**Change in volume per atom and gap between filled and empty levels for a set of point defects in crystals that contain oxygen**

Calculations with r2SCAN in the unnamed code were performed for 11 point defects in crystals that contain oxygen, and the resulting change in volume per atom and gap between filled and empty levels are collected in the table below.

```
crystal    crystal structure                      defect  change in volume (%)  gap between filled and empty levels (eV)
Mg3ZnO4                 P2/m  Ga-doped, cell of 32 atoms                  1.69                                     0.000
ScGa2InO6                 R3  Ge-doped, cell of 40 atoms                 −0.18                                     0.000
SiSn6O8                F-43m                    8.33% Bi                 −0.84                                     0.000
Cd2SiGeO6                 R3  Sb-doped, cell of 40 atoms                  4.55                                     0.000
ZnO                 wurtzite                      25% Te                 10.21                                     0.000
K2CO3                   C2/c                       25% B                  1.13                                     0.197
MnAlO3                   P-1  Sn-doped, cell of 30 atoms                  2.52                                     0.234
YAlO3                   Pnma  Ge-doped, cell of 40 atoms                  2.58                                     0.669
ZnMoO4                  P2/c  Se-doped, cell of 48 atoms                  4.12                                     1.324
NbGaO4                  P2/c   V-doped, cell of 48 atoms                 −0.97                                     2.756
ZrHfSi2O8              I-4m2  Ge-doped, cell of 48 atoms                  0.95                                     5.291
```

No consistent connection is found between the change in volume per atom and the gap between filled and empty levels of the crystals listed. The 3 crystals that contain zinc have a mean change in volume per atom of 5.34 %, the others one of 1.22 %.